For 6 crystals of four elements, band gap, volume per atom and formation energy were calculated with revPBE+D3(BJ) in CP2K and are tabulated below.

<table>
<tr><th>crystal</th><th>band gap (eV)</th><th>volume per atom (Å³)</th><th>formation energy (eV/atom)</th></tr>
<tr><td>K4ZnAsP (R3m)</td><td>1.080</td><td>34.511</td><td>-0.38</td></tr>
<tr><td>Al3Ga2As3P2 (Imm2)</td><td>1.472</td><td>21.339</td><td>-0.40</td></tr>
<tr><td>Hg4Te2SeS (Pm)</td><td>0.000</td><td>30.991</td><td>-0.07</td></tr>
<tr><td>Zn5CdSeS5 (P3m1)</td><td>1.415</td><td>20.610</td><td>-0.83</td></tr>
<tr><td>CdPbTeSe (P3m1)</td><td>0.632</td><td>35.592</td><td>-0.24</td></tr>
<tr><td>SnPbAsP (R3m)</td><td>0.523</td><td>32.206</td><td>0.15</td></tr>
</table>

Formation energy and band gap tend to move in opposite directions across the table. Counter to this, the band gap of Al3Ga2As3P2 (1.472 eV) is larger than that of Zn5CdSeS5 (1.415 eV), although Al3Ga2As3P2 has the higher formation energy (-0.40 eV/atom against -0.83 eV/atom). The formation energy is highest for SnPbAsP, at 0.15 eV/atom, and lowest for Zn5CdSeS5, at -0.83 eV/atom.